Band gap and volume per atom of crystals that contain cerium

For 9 crystals that contain cerium, the band gap and volume per atom were computed at the PBE level with CP2K. The results are collected in the table. Mean atomic masses are obtained from the formulas alone and were not calculated.

```
crystal       structure  mean atomic mass (u)  band gap (eV)  volume per atom (Å³)
CeHf3O8           Pm-3m                    67            2.2                  11.4
Ce2ZrO6          I4/mmm                    52            2.0                  12.8
Ce3HfO8          P4/mmm                    61            1.9                  12.9
Ce3HfO8           Pm-3m                    61            1.8                  12.9
CeSO       half-Heusler                    63            0.3                  19.3
CePdBi     half-Heusler                   152            0.2                  27.9
CeZr3        Cu3Au type                   103            0.0                  25.0
CeYCo4Si4          C2/m                    58            0.0                  15.0
CeGaNi2P           I4mm                    72            0.0                  16.1
```

Where the volume per atom is larger, the band gap is, as a rule, smaller. Against this trend, the band gap of CeSO (0.3 eV) is larger than that of CeYCo4Si4 (0.0 eV), even though the volume per atom of CeSO (19.3 Å³) is larger than that of CeYCo4Si4 (15.0 Å³). Averaged over the 5 crystals that contain oxygen, the volume per atom is 13.9 Å³. For the other crystals the average is 21.0 Å³.